Computed minimum direct gaps for crystals of space group Imm2

For 8 crystals of space group Imm2, the table gives the minimum direct gaps. These are calculated values, obtained with RPBE in VASP. All calculations start from structures relaxed with PBEsol. The column with the mean atomic mass needs no calculation, since it follows from the formula.

| crystal | mean atomic mass (u) | minimum direct gap (eV) |
|---|---|---|
| SiGeSnCO8 | 30 | 2.23 |
| ScAlGaN3 | 31 | 2.14 |
| Al5As2P3 | 38 | 1.39 |
| Ga2BP3 | 41 | 1.18 |
| SiGeSnPbO8 | 46 | 0.59 |
| SiGe | 50 | 0.40 |
| Sc2GeTe3Se | 89 | 0.23 |
| Zn2HgSe3 | 95 | 0.54 |

The minimum direct gap and the mean atomic mass tend to move in opposite directions, so a larger minimum direct gap usually comes with a lower mean atomic mass. Compare Zn2HgSe3 and SiGe. The minimum direct gap is larger for Zn2HgSe3 (0.54 eV against 0.40 eV), but the mean atomic mass of Zn2HgSe3 is higher (95 u against 50 u), contrary to the trend. Of all the crystals listed, SiGeSnCO8 has the largest minimum direct gap (2.23 eV) and Sc2GeTe3Se the smallest (0.23 eV). Keep in mind that such calculations say nothing about whether every one of these crystals can be made, and some are known only from theory.